The values in the table are computed ones: the effective electron mass and band gap of 9 crystals of space group Pm-3m that contain bromine, from PBEsol runs in FLEUR. The mean atomic mass in the table is not a result of the calculations but follows directly from the formula.

| crystal | electron mass (mₑ) | band gap (eV) | mean atomic mass (u) |
|---|---|---|---|
| K4BrF3 | 0.506 | 5.0 | 37 |
| K3BrO | 0.346 | 0.9 | 43 |
| Na4Br3F | 0.358 | 4.2 | 44 |
| NaLi3Br4 | 0.331 | 4.6 | 45 |
| Li4IBr3 | 0.332 | 4.7 | 49 |
| Na3LiBr4 | 0.315 | 4.2 | 49 |
| Li4I3Br | 0.336 | 4.1 | 61 |
| Rb3AgBr4 | 0.308 | 1.4 | 85 |
| RbAg3Br4 | 0.203 | 0.7 | 91 |

Among these crystals, RbAg3Br4 has the smallest effective electron mass, 0.203 mₑ, while K4BrF3 has the largest effective electron mass, 0.506 mₑ. A lower mean atomic mass is usually found in the crystals with a larger effective electron mass, although not in every case. Compare Li4I3Br with NaLi3Br4. Although Li4I3Br has a larger effective electron mass (0.336 mₑ versus 0.331 mₑ), its mean atomic mass is higher (61 u versus 45 u).